### Values of outward shift of the neighbours, defect formation energy, maximum shift of a host atom and maximum gap near the Fermi level for point defects in crystals that contain molybdenum

The 6 point defects in crystals that contain molybdenum below are listed with their outward shift of the neighbours, defect formation energy, maximum shift of a host atom and maximum gap near the Fermi level, computed by PBEsol in VASP.

```
crystal     crystal structure                                                                defect  mean outward shift of neighbours (Å)  defect formation energy (eV)  max. shift of a host atom (Å)  max. gap near the Fermi level (eV)
W3MoO12                    P4                             O vacancy (site 3 of 6), cell of 31 atoms                                   0.5                          2.65                            0.5                                 0.8
Mo3Te2Se3S                  –      Mo vacancy (next to 2 S, 2 Se and 2 Te), sheet, cell of 26 atoms                                  -0.1                          5.02                            0.5                                 0.4
WMoO6                    P4mm  W vacancy, −1.6% biaxial strain in the (001) plane, cell of 31 atoms                                   0.1                         18.04                            0.5                                 1.7
MoPO5                    P4/n                                    P-on-Mo antisite, cell of 28 atoms                                  -0.2                          2.00                            0.3                                 2.0
Cd2MoSiO7                  Cm                             O vacancy (site 4 of 5), cell of 32 atoms                                  -0.1                          5.43                            0.2                                 1.3
Li12WMoN8               P-4m2                   N vacancy (next to 6 Li and 1 Mo), cell of 43 atoms                                   0.1                          3.72                            0.1                                 1.4
```

The data show no systematic dependence of maximum shift of a host atom on defect formation energy. Of the crystals listed, the W vacancy in WMoO6 has the highest defect formation energy (18.04 eV) and the P-on-Mo antisite in MoPO5 the lowest (2.00 eV). Energies are for neutral defects. Atoms removed or added are exchanged with the pure elements.